# Survey of basal-plane lattice thermal conductivity at 300 K, lattice parameter c and mean nearest-neighbour distance across crystals of space group I-4m2 that contain arsenic

For each of 6 crystals of space group I-4m2 that contain arsenic, the basal-plane lattice thermal conductivity at 300 K, lattice parameter c and mean nearest-neighbour distance given in the table were obtained from PET-OMat-S+D3(BJ) calculations carried out with UPET 0.3.1.

```
crystal    basal-plane lattice thermal conductivity at 300 K (W/(m K))  c (Å)  mean nearest-neighbour distance (Å)
Ga3SbAs2                                                            20  17.49                                 2.51
Al2InAs3                                                            23  17.45                                 2.49
Al2InAsP2                                                           32  17.00                                 2.42
Ga3As2P                                                             31  16.81                                 2.42
Al2GaAsP2                                                           47  16.56                                 2.38
Al2BAsP2                                                            32  16.20                                 2.22
```

The data suggest an inverse tendency: where the basal-plane lattice thermal conductivity at 300 K is higher, the mean nearest-neighbour distance is usually smaller. An exception is Al2GaAsP2. Its basal-plane lattice thermal conductivity at 300 K (47 W/(m K)) is higher than that of Al2BAsP2 (32 W/(m K)), yet its mean nearest-neighbour distance, 2.38 Å, is larger than the 2.22 Å of Al2BAsP2. Among the crystals in the table, Al2GaAsP2 has the highest basal-plane lattice thermal conductivity at 300 K, at 47 W/(m K), and Ga3SbAs2 has the lowest basal-plane lattice thermal conductivity at 300 K, at 20 W/(m K).

Whether all of these crystals can actually be made is not shown by calculations of this kind, and some of them exist only on paper.